**Point defects in crystals that contain scandium: computed substitution energy, distance to the site's neighbours and change in volume per atom**

Collected here are the substitution energy, distance to the site's neighbours and change in volume per atom of 17 point defects in crystals that contain scandium, as obtained from PBEsol calculations in Quantum ESPRESSO.

\begin{tabular}{lrrrrr}
\hline
crystal & crystal structure & defect & substitution energy (eV) & mean distance to neighbours (Å) & change in volume (\%) \\
\hline
Sc2InN3 & Immm & Pb-doped, cell of 30 atoms & 7.13 & 2.397 & 2.789 \\
Sc2AlInN4 & I4/mmm & Si-doped, cell of 32 atoms & 6.93 & 2.422 & 5.171 \\
Y2Sc3N5 & Immm & Si-doped, cell of 30 atoms & 6.29 & 2.531 & 4.070 \\
ScAl2GaO6 & R3 & Ge-doped, cell of 40 atoms & 5.41 & 2.055 & 1.589 \\
Sc4AlN5 & R-3m & C-doped, cell of 40 atoms & 4.19 & 2.240 & 0.563 \\
Sc2AlN3 & P-3m1 & C-doped, cell of 24 atoms & 4.17 & 2.168 & 1.087 \\
YSc2N3 & I4/mmm & C-doped, cell of 30 atoms & 4.02 & 2.329 & 0.780 \\
Sc3In2N5 & C2/m & Ca-doped, cell of 30 atoms & 2.94 & 2.365 & 1.542 \\
ScAlO3 & R3 & Ti-doped, cell of 40 atoms & 2.16 & 2.061 & -0.162 \\
Sr3Sc2Cu2S2O5 & I4/mmm & As-doped, cell of 28 atoms & 1.62 & 2.426 & 1.663 \\
ScAl2InS6 & R3 & Ga-doped, cell of 40 atoms & 1.32 & 2.477 & 0.345 \\
Sc2CdO4 & R3m & In-doped, cell of 28 atoms & 0.58 & 2.146 & 0.982 \\
ScN & rock salt & Ti-doped, cell of 32 atoms & 0.04 & 2.149 & -1.409 \\
ScInCu2O4 & P2/m & Si-doped, cell of 32 atoms & -1.39 & 1.823 & -3.942 \\
ScInN2 & R-3m & O-doped, cell of 28 atoms & -1.76 & 2.334 & 0.219 \\
ScGaInN3 & P3m1 & Al-doped, cell of 24 atoms & -1.97 & 2.129 & -0.745 \\
Sc3InN4 & C2/m & Al-doped, cell of 32 atoms & -2.47 & 2.155 & -2.159 \\
\hline
\end{tabular}

Where the substitution energy is higher, the change in volume per atom is mostly larger too. Compared with As-doped Sr3Sc2Cu2S2O5, C-doped Sc4AlN5 has the higher substitution energy (4.19 eV against 1.62 eV). Even so, its change in volume per atom is smaller: 0.563 % against 1.663 %. Of all the entries, Si-doped Sc2AlInN4 reaches the largest change in volume per atom and Si-doped ScInCu2O4 the smallest change in volume per atom, at 5.171 % and -3.942 % respectively. Energies of the defects are given for atoms exchanged with the pure elements, and the defects themselves are neutral.